### Computed maximum atomic spin moment and density of states near the Fermi level for point defects in crystals that contain antimony

Below are the maximum atomic spin moment and density of states near the Fermi level for 8 point defects in crystals that contain antimony. I computed every value with PBEsol in Quantum ESPRESSO.

| crystal | crystal structure | defect | max. spin moment of an atom (μB) | DOS within 0.4 eV of the Fermi level (states/eV per atom) |
|---|---|---|---|---|
| InFe2Sb | P-6m2 | 16.7% P | 2.409 | 0.76 |
| Fe4SbAs | P4mm | Fe vacancy (next to 4 As, 4 Fe and 1 Sb), cell of 23 atoms | 2.444 | 1.00 |
| MnIrSb | half-Heusler | Sb interstitial, cell of 25 atoms | 3.525 | 0.48 |
| MnAuSb | half-Heusler | Cr-doped, cell of 24 atoms | 4.151 | 0.49 |
| VCoSb | half-Heusler | W-doped, cell of 24 atoms | 1.334 | 1.00 |
| CrSb2 | I4/mcm | Li interstitial, cell of 25 atoms | 2.479 | 0.64 |
| Mn2NiAuSb2 | R3m | Au-on-Ni antisite, cell of 24 atoms | 3.919 | 0.36 |
| Mn2CuAgSb2 | P-4m2 | Se-doped, cell of 24 atoms | 3.599 | 0.54 |

The maximum atomic spin moment and the density of states near the Fermi level tend to move in opposite directions in this table, although a few rows break the pattern. The Fe vacancy in Fe4SbAs and InFe2Sb with 16.7% P do not fit the trend: maximum atomic spin moment 2.444 μB against 2.409 μB, yet density of states near the Fermi level 1.00 states/eV per atom against 0.76 states/eV per atom, so the density of states near the Fermi level of the Fe vacancy in Fe4SbAs is higher. Averaged over the 4 crystals that contain manganese, the maximum atomic spin moment is 3.798 μB. For the rest it is 2.167 μB. I get the smallest maximum atomic spin moment for W-doped VCoSb (1.334 μB) and the largest maximum atomic spin moment for Cr-doped MnAuSb (4.151 μB). Similar maximum atomic spin moment, different density of states near the Fermi level: the Fe vacancy in Fe4SbAs has 2.444 μB and 1.00 states/eV per atom, the Li interstitial in CrSb2 has 2.479 μB and 0.64 states/eV per atom.